### Crystals that contain silicon: transverse speed of sound and longitudinal speed of sound

Calculated data: transverse speed of sound and longitudinal speed of sound of 6 crystals that contain silicon. Method: GFN1-xTB. Program: tblite.

| crystal | transverse speed of sound (km/s) | longitudinal speed of sound (km/s) |
|---|---|---|
| Si4SnC5 (R3m) | 5.425 | 9.34 |
| SiGe7Sn2C10 (C2) | 4.129 | 7.11 |
| Si3Ge2SnC2 (Pmm2) | 3.095 | 6.13 |
| Si5GeSn2 (Pm) | 2.757 | 5.17 |
| Si3Ge5Sn2 (Imm2) | 2.646 | 5.03 |
| SiGe7 (Amm2) | 2.432 | 4.78 |

- The highest transverse speed of sound is that of Si4SnC5, at 5.425 km/s. The lowest transverse speed of sound is that of SiGe7, at 2.432 km/s.
- Longitudinal speed of sound and transverse speed of sound put these crystals in exactly the same order.
- The 3 crystals that contain carbon have a mean transverse speed of sound of 4.216 km/s. The others have a mean transverse speed of sound of 2.612 km/s.